The table lists 11 crystals of space group R3m that contain sulfur with their minimum direct gap, lattice parameter a and density. All values were calculated with r2SCAN+D4 in the unnamed plane-wave code.

| crystal | minimum direct gap (eV) | a (Å) | density (g/cm³) |
|---|---|---|---|
| Mg5SeS4 | 3.5 | 4.0290 | 2.358 |
| ZnS | 2.8 | 3.7951 | 4.178 |
| Zn5SeS4 | 2.2 | 3.8352 | 4.445 |
| InS | 1.2 | 3.8769 | 4.582 |
| Zn2Cd2SeS3 | 1.6 | 4.0049 | 4.801 |
| Cd5SeS4 | 1.2 | 4.1750 | 4.960 |
| In2SeS | 1.0 | 3.9536 | 5.013 |
| Sb2TeSeS | 0.9 | 4.0738 | 5.704 |
| CdHgS2 | 0.5 | 4.1623 | 6.161 |
| AgSbSeS | 1.0 | 4.0077 | 6.375 |
| Bi2TeSeS | 1.3 | 4.2005 | 7.236 |

In most cases, a crystal with a higher density has a smaller minimum direct gap. This is a tendency, not a law. Compare Bi2TeSeS and In2SeS: density 7.236 g/cm³ and 5.013 g/cm³, minimum direct gap 1.3 eV and 1.0 eV. Here the crystal with the higher density has the larger minimum direct gap, against the trend.

Mg5SeS4 has the largest minimum direct gap in the table, 3.5 eV. CdHgS2 has the smallest, 0.5 eV. The minimum direct gap averages 2.2 eV over the 3 crystals that contain zinc. Over the other crystals it averages 1.3 eV.